### Calculated outward shift of the neighbours and maximum shift of a host atom of point defects in crystals that contain silicon

This section turns to 19 point defects in crystals that contain silicon, whose outward shift of the neighbours and maximum shift of a host atom were computed with MACE-MPA-0 as implemented in MACE and are listed in the table that follows.

```
crystal     crystal structure                                                                                                 defect  mean outward shift of neighbours (Å)  max. shift of a host atom (Å)
SiGe7                     R3m                                                                    Ge-on-Si antisite, cell of 32 atoms                                 0.047                           0.05
ZnHgSiSe4                 I-4                                                                    Si-on-Se antisite, cell of 35 atoms                                -0.099                           0.83
Si5GeN8                    Pm                                                              N vacancy (site 6 of 8), cell of 27 atoms                                -0.077                           0.12
W2MoSi6                  C222                                                                     W-on-Mo antisite, cell of 36 atoms                                 0.004                           0.01
Co3NiSi8                Pm-3m                                                                    Ni-on-Co antisite, cell of 24 atoms                                 0.032                           0.03
Si3Ge5                   P3m1                                                             Si vacancy (site 3 of 3), cell of 31 atoms                                -0.218                           0.28
Mg2SiGeO6                  R3                                                                    Si-on-Ge antisite, cell of 40 atoms                                -0.086                           0.11
Cr2SiGeSe6                  –                                                                    Cr vacancy, sheet, cell of 29 atoms                                 0.165                           0.18
Zr2SiGeO8               P-4m2                                                    O vacancy (next to 1 Ge and 1 Zr), cell of 23 atoms                                -0.333                           0.50
W3MoSi7Ge                  Cm                                                       Mo-on-W antisite (site 1 of 3), cell of 36 atoms                                -0.007                           0.01
Si3Ge3SnC                  Cm                                                       C-on-Ge antisite (site 2 of 3), cell of 32 atoms                                -0.384                           0.44
SiGe3Sn2N8               R-3m                                              N vacancy (next to 2 Ge, 1 Si and 1 Sn), cell of 27 atoms                                 0.080                           0.26
Si3Ge3N8                   R3                                                    N vacancy (next to 2 Ge and 1 Si), cell of 27 atoms                                -0.074                           0.17
Si4GePb                  P3m1                                                             Si vacancy (site 1 of 4), cell of 23 atoms                                -0.271                           0.31
SiGe                      R3m  Ge-on-Si antisite (next to 1 Ge and 3 Si), +0.5% biaxial strain in the (0001) plane, cell of 32 atoms                                 0.038                           0.05
HfTiSi2Ge2               F222                                                                           Si vacancy, cell of 35 atoms                                 0.002                           0.10
TiSi2O6                  C222                                                                           Si vacancy, cell of 35 atoms                                -0.295                           1.17
SiGe5N8                    Pm                                                              N vacancy (site 6 of 8), cell of 27 atoms                                -0.120                           0.17
Si2N2O                 Cmc2_1                                                                            O vacancy, cell of 29 atoms                                -0.234                           0.25
```

In most cases, a crystal whose outward shift of the neighbours is larger than that of another has the smaller maximum shift of a host atom of the two, though some pairs depart from this pattern. An exception can be seen in the Cr vacancy in Cr2SiGeSe6 compared with the Mo-on-W antisite in W3MoSi7Ge, since the Cr vacancy in Cr2SiGeSe6 has a larger outward shift of the neighbours (0.165 Å as opposed to -0.007 Å) but a larger maximum shift of a host atom (0.18 Å as opposed to 0.01 Å). For the 4 crystals that contain oxygen, the outward shift of the neighbours averages -0.237 Å, whereas for the remaining crystals it averages -0.059 Å. Of all the crystals listed, the Cr vacancy in Cr2SiGeSe6 shows the largest outward shift of the neighbours (0.165 Å), while the smallest outward shift of the neighbours belongs to the C-on-Ge antisite in Si3Ge3SnC (-0.384 Å).